**Calculated band gap and formation energy of crystals of space group P4/mmm that contain bromine**

Each row of the table is one of 11 crystals of space group P4/mmm that contain bromine. The columns give the band gap and formation energy. All entries were obtained with PBE in VASP.

<table>
<tr><th>crystal</th><th>band gap (eV)</th><th>formation energy (eV/atom)</th></tr>
<tr><td>MgCuBiBr</td><td>0.0</td><td>-0.1285</td></tr>
<tr><td>MgCuSbBr</td><td>0.0</td><td>-0.2041</td></tr>
<tr><td>MgCuPBr</td><td>0.0</td><td>-0.2475</td></tr>
<tr><td>MgCuAsBr</td><td>0.0</td><td>-0.2720</td></tr>
<tr><td>MgVPBr</td><td>0.0</td><td>-0.3154</td></tr>
<tr><td>LiCuBr2</td><td>0.1</td><td>-0.8774</td></tr>
<tr><td>VBrO2</td><td>0.0</td><td>-1.6231</td></tr>
<tr><td>Rb2IBr</td><td>3.3</td><td>-1.6651</td></tr>
<tr><td>GdBi2BrO4</td><td>1.1</td><td>-1.9944</td></tr>
<tr><td>Cs4RbBr2F3</td><td>4.0</td><td>-2.1860</td></tr>
<tr><td>CsSrBrCl2</td><td>4.6</td><td>-2.2498</td></tr>
</table>

Where the formation energy is higher, the band gap is mostly smaller. LiCuBr2 does not fit this pattern when set beside VBrO2. Its formation energy is higher, -0.8774 eV/atom against -1.6231 eV/atom. Its band gap is larger, 0.1 eV against 0.0 eV.

The series MgCuPBr -0.2475 eV/atom, MgCuAsBr -0.2720 eV/atom, MgCuSbBr -0.2041 eV/atom, MgCuBiBr -0.1285 eV/atom follows one group of the periodic table downward. The formation energy shows no steady trend along it. Taken together, the 5 crystals that contain magnesium average -0.2335 eV/atom in formation energy. The remaining crystals average -1.7660 eV/atom.

With PBE, calculated band gaps tend to fall short of measured ones.